Listed below are 12 crystals that contain zinc together with their band gaps, as calculated with HSE06@PBE using GPAW. The crystal structures used in these calculations had previously been relaxed with PBEsol. Unlike the other columns, the mean atomic mass is obtained from the formula rather than from the calculations.

| crystal | mean atomic mass (u) | band gap (eV) |
|---|---|---|
| SrZnSi2O6 (C2/c) | 31 | 6.154 |
| ZnAl2GeN4 (Pm) | 31 | 3.022 |
| CaZn5O6 (R3) | 39 | 2.946 |
| ZnBeTeS (Cm) | 59 | 2.491 |
| ZnCdSnO4 (Pmc2_1) | 51 | 2.394 |
| Zn3In2Si3N8 (Pm) | 39 | 2.002 |
| ZnCdSeS (Pm) | 72 | 1.979 |
| Zn3CdO4 (Pm) | 47 | 1.937 |
| Zn4Te3O (Cm) | 83 | 1.804 |
| Zn2PI (P3m1) | 72 | 1.771 |
| Na4Zn4SiSe2C (I4mm) | 46 | 1.514 |
| Zn4Te3S (Cm) | 85 | 1.497 |

With 6.154 eV, the band gap of SrZnSi2O6 is the largest in the table. That of Zn4Te3S, 1.497 eV, is the smallest. The table shows a tendency for the band gap to be smaller in crystals whose mean atomic mass is higher. The trend does not hold for ZnCdSeS and Na4Zn4SiSe2C. Although the mean atomic mass of ZnCdSeS is higher, at 72 u compared with 46 u, its band gap is larger: 1.979 eV against 1.514 eV.